Using VASP 6.6.1 at the PBEsol level, we calculated the Grüneisen parameter and mean nearest-neighbour distance of 13 crystals of two elements. The results are tabulated below.

```
crystal    structure  Grüneisen parameter at 300 K  mean nearest-neighbour distance (Å)
CaAg3     Cu3Au type                          2.99                                3.035
SrPd5         P6/mmm                          1.85                                2.742
Nb3V           Fm-3m                          1.68                                2.772
WAs2            C2/m                          1.60                                2.541
CaGe            Cmcm                          1.39                                2.823
SrPd            Cmcm                          1.24                                2.937
Zr3Ti     Cu3Au type                          1.14                                3.090
BaB6           Pm-3m                          1.00                                1.940
SnC      zinc blende                          0.85                                2.180
Ge3C           P-4m2                          0.85                                2.159
OsO2          rutile                          0.76                                1.953
SiC           P6_3mc                          0.70                                1.886
SiGe            Imm2                          0.52                                2.378
```

Of the crystals listed, CaAg3 has the largest Grüneisen parameter (2.99) and SiGe the smallest (0.52). Crystals with a larger Grüneisen parameter generally have a larger mean nearest-neighbour distance as well, although the trend is not without exceptions.

SrPd5 and Zr3Ti go against this tendency. SrPd5 has the larger Grüneisen parameter (1.85 against 1.14), yet its mean nearest-neighbour distance is smaller (2.742 Å against 3.090 Å). The comparison of BaB6 with SiGe also runs counter to the trend. With 1.00, BaB6 has the larger Grüneisen parameter (the value for SiGe is 0.52), but its mean nearest-neighbour distance of 1.940 Å is smaller than the 2.378 Å obtained for SiGe. For the 3 entries that contain carbon, the mean Grüneisen parameter comes to 0.80. For all other entries it is 1.42.